## Crystals with the zinc-blende structure: band gaps

The table lists band gaps for 8 crystals with the zinc-blende structure, calculated with MS2 in GPAW. All structures had been relaxed with r2SCAN before these calculations. The mean atomic mass follows directly from the formula of each crystal and is not a result of the calculations.

| crystal | band gap (eV) | mean atomic mass (u) |
|---|---|---|
| SnTe | 0.000 | 123.16 |
| GeSn | 0.000 | 95.67 |
| InAs | 0.000 | 94.87 |
| SnC | 0.740 | 65.36 |
| SiGe | 0.949 | 50.36 |
| GaN | 1.873 | 41.87 |
| ZnN | 0.000 | 39.69 |
| AlP | 1.993 | 28.98 |

The table shows a tendency for the mean atomic mass to be lower in crystals whose band gap is larger. An exception is SnC: its band gap is larger than that of ZnN (0.740 eV against 0.000 eV), but its mean atomic mass is higher (65.36 u against 39.69 u).